Crystals that contain lithium: volume per atom, shear modulus, minimum optical phonon frequency and Debye temperature

The following volume per atom, shear modulus, minimum optical phonon frequency and Debye temperature of 8 crystals that contain lithium come from calculations I ran in UPET with PET-OMAD-S.

```
crystal	volume per atom (Å³)	shear modulus (GPa)	min. optical phonon at Γ (cm⁻¹)	elastic Debye temperature (K)
Li6CrSiO8 (Pm)	10.223	36.8	145	580.66
K2LiSb (Cmcm)	34.397	8.3	58	185.83
LiGaC (P6_3/mmc)	12.265	45.5	75	483.88
LiAl2Rh (Heusler)	13.346	55.7	210	463.06
LiAsF6 (R-3)	12.265	15.8	85	309.04
LiMg2Pt (Heusler)	16.089	34.6	158	304.35
Li3As (P6_3/mmc)	15.743	30.0	78	450.43
LiCu2AgTe2 (P-3m1)	18.752	13.7	53	173.34
```

I see a general tendency for minimum optical phonon frequency and shear modulus to increase together. LiAsF6 goes against this. Its minimum optical phonon frequency is higher than that of LiGaC (85 cm⁻¹ against 75 cm⁻¹), yet its shear modulus is lower (15.8 GPa against 45.5 GPa). LiAl2Rh has the highest minimum optical phonon frequency in the table, at 210 cm⁻¹, and LiCu2AgTe2 the lowest, at 53 cm⁻¹.